Here we have 6 crystals of space group Fmmm that contain boron. Their lattice parameter a and net spin moment per atom were computed with PBE+U, using VASP.

```
crystal        a (Å)  net moment per atom (μB)
Gd2Rh5B4       5.471                     1.328
Eu2Rh5B4       5.550                     1.251
Eu3Fe2Rh6B6    5.492                     1.224
SrGd2Rh8B6     5.537                     0.839
SrEu2Rh8B6     5.595                     0.819
Sr3Eu2Rh14B10  5.629                     0.483
```

- As a rule, crystals with a larger net spin moment per atom here have a smaller lattice parameter a, though not every pair follows it.
- The tendency does not hold for Eu2Rh5B4 and Eu3Fe2Rh6B6. The net spin moment per atom is 1.251 μB for Eu2Rh5B4 and 1.224 μB for Eu3Fe2Rh6B6, while the lattice parameter a is 5.550 Å and 5.492 Å respectively, so the lattice parameter a of Eu2Rh5B4 is larger.
- The 3 crystals that contain strontium have a mean lattice parameter a of 5.587 Å, and the others one of 5.504 Å.